### Table of Young's modulus, lattice parameter c, minimum optical phonon frequency and bulk modulus for crystals of space group Cmc2_1

The table below lists the Young's modulus, lattice parameter c, minimum optical phonon frequency and bulk modulus of 13 crystals of space group Cmc2_1, all calculated with PET-OMAD-S in UPET.

| crystal | Young's modulus (GPa) | c (Å) | min. optical phonon at Γ (cm⁻¹) | bulk modulus (GPa) |
|---|---|---|---|---|
| Sc2AlN3 | 189.43 | 4.4432 | 216.00 | 163.94 |
| Li2SiO3 | 124.90 | 4.6727 | 200.71 | 76.65 |
| Si2N2O | 232.14 | 4.8680 | 179.74 | 127.42 |
| MoAsP | 241.78 | 5.1252 | 137.25 | 164.89 |
| Si2SnC3 | 324.94 | 5.2818 | 132.96 | 183.96 |
| Al3PN2 | 222.21 | 5.3279 | 167.91 | 148.25 |
| CuAu2Sn3 | 66.91 | 5.3517 | 28.81 | 83.46 |
| Pt4Si3Ge | 164.33 | 5.6163 | 11.94 | 179.92 |
| WMo2N3 | 516.29 | 5.6980 | 116.72 | 353.48 |
| Si2P2O | 79.27 | 5.8297 | 102.84 | 32.32 |
| Si2As2O | 74.82 | 6.0152 | 72.74 | 32.45 |
| Mg2PbSe2S | 18.28 | 6.4448 | 34.85 | 31.95 |
| AlGa2As3 | 91.77 | 6.5872 | 49.05 | 66.90 |

The minimum optical phonon frequency ranges from 11.94 cm⁻¹ for Pt4Si3Ge to 216.00 cm⁻¹ for Sc2AlN3. Crystals with a higher minimum optical phonon frequency tend to have a smaller lattice parameter c, though not necessarily without exceptions. Si2P2O and CuAu2Sn3 run against this pattern. Si2P2O has the higher minimum optical phonon frequency (102.84 cm⁻¹ vs. 28.81 cm⁻¹), and still its lattice parameter c, 5.8297 Å, is larger than the 5.3517 Å found for CuAu2Sn3. Of the crystals listed, 4 contain nitrogen. Their minimum optical phonon frequency averages 170.09 cm⁻¹, against 85.68 cm⁻¹ for the remaining ones. Down the group, the minimum optical phonon frequency decreases without interruption: Si2N2O 179.74 cm⁻¹, Si2P2O 102.84 cm⁻¹, Si2As2O 72.74 cm⁻¹.